The minimum direct gap, lattice parameter a and density of crystals of space group R-3m

The minimum direct gap, lattice parameter a and density of 7 crystals of space group R-3m were computed with TM. VASP 6.6.1 was used for all runs, and the table shows the results.

```
crystal,minimum direct gap (eV),a (Å),density (g/cm³)
MgCN2,4.7,3.2403,2.488
BP,2.5,3.1946,3.014
LiInS2,2.1,3.7168,4.226
LiInSe2,1.3,3.8868,5.539
LiInO2,2.6,3.1767,5.879
AlAgO2,2.9,2.8746,6.297
LuSiO,1.0,3.7147,7.544
```

MgCN2 has the largest minimum direct gap in the table, 4.7 eV. LuSiO has the smallest, 1.0 eV. In general, a larger lattice parameter a goes with a smaller minimum direct gap.

MgCN2 and LiInO2 go against this. MgCN2 has a larger lattice parameter a (3.2403 Å against 3.1767 Å), yet its minimum direct gap is larger (4.7 eV against 2.6 eV). Only one element differs along LiInO2 2.6 eV, LiInS2 2.1 eV, LiInSe2 1.3 eV, each time one row further down the group. Each step lowers the minimum direct gap.